# Calculated electron affinity and ionisation energy for films that contain silver

Below are 9 films that contain silver. Their electron affinity and ionisation energy come from PBEsol calculations carried out in VASP 6.6.1.

| crystal | crystal structure | film | electron affinity (eV) | ionisation energy (eV) |
|---|---|---|---|---|
| LaZnAgAs2(11-20) | P3m1 | 8.6 Å | 3.24 | 3.95 |
| CaAgSb(010) | Pnma | 4.6 Å | 3.46 | 3.98 |
| Ag2Te(010) | P2_1/c | 4.4 Å | 3.99 | 4.25 |
| LiCo2AgO4(010) | C2/m | 5.7 Å | 4.36 | 4.49 |
| Ag2SnTe3(100) | Imm2 | 4.6 Å | 4.18 | 4.83 |
| InAgSe2(110) | I-42d | 6.4 Å | 4.38 | 5.63 |
| Ag2SO4(010) | Fddd | 11.3 Å | 4.91 | 6.13 |
| Ag2SeO4(001) | Fddd | 9.4 Å | 5.71 | 6.29 |
| Ag2O3(010) | Fdd2 | 6.4 Å | 6.53 | 6.63 |

Ag2O3(010) has the highest ionisation energy in the table, 6.63 eV, and LaZnAgAs2(11-20) the lowest, 3.95 eV. Comparing any two crystals, the one with the larger electron affinity usually has the higher ionisation energy too.

The tendency does not hold for LiCo2AgO4(010) and Ag2SnTe3(100). Although LiCo2AgO4(010) has the larger electron affinity, 4.36 eV compared with 4.18 eV, its ionisation energy of 4.49 eV is lower than the 4.83 eV of Ag2SnTe3(100). LiCo2AgO4(010) and InAgSe2(110) show that a similar electron affinity need not mean a similar ionisation energy. The electron affinities are 4.36 eV and 4.38 eV, the ionisation energies 4.49 eV and 5.63 eV. Of the crystals listed, 4 contain oxygen. Their mean ionisation energy is 5.88 eV, compared with 4.53 eV for the others.